# Data brief: elastic constant C13, elastic constant C33 and mean nearest-neighbour distance of crystals of space group R3m that contain antimony

Below are elastic constant C13, elastic constant C33 and mean nearest-neighbour distance of 15 crystals of space group R3m that contain antimony. None of the values is measured. They were computed in UPET with PET-OMat-S+D3(BJ).

| crystal | C13 (GPa) | C33 (GPa) | mean nearest-neighbour distance (Å) |
|---|---|---|---|
| Ga4InSbAs4 | 30.83 | 121.0 | 2.496 |
| Al2SbAs | 34.18 | 120.4 | 2.513 |
| AlIn3Sb3As | 27.64 | 87.9 | 2.641 |
| AlGa4Sb5 | 23.71 | 101.0 | 2.655 |
| GaAlSb2 | 24.55 | 102.2 | 2.658 |
| Al2Ga2InSb5 | 26.85 | 97.4 | 2.675 |
| AlIn4Sb3As2 | 28.31 | 88.3 | 2.676 |
| In7Sb3As4 | 28.20 | 86.2 | 2.694 |
| BiSb3S6 | 22.45 | 40.5 | 2.717 |
| ScSbTe2S | 21.36 | 63.7 | 2.795 |
| BiSb3Se6 | 27.72 | 51.3 | 2.849 |
| SnSb2Te2Se2 | 30.24 | 38.3 | 2.930 |
| MnBiSbTe4 | 27.78 | 52.0 | 2.955 |
| Bi3Sb5 | 26.35 | 50.2 | 2.963 |
| BiSbTe3 | 27.43 | 41.9 | 3.063 |

The trend is negative. A larger mean nearest-neighbour distance usually comes with a lower elastic constant C33. The trend fails for MnBiSbTe4 and BiSb3S6. By mean nearest-neighbour distance, MnBiSbTe4 is ahead: 2.955 Å against 2.717 Å. By elastic constant C33, the result is higher for MnBiSbTe4: 52.0 GPa against 40.5 GPa. The mean nearest-neighbour distance spans from 2.496 Å for Ga4InSbAs4 to 3.063 Å for BiSbTe3.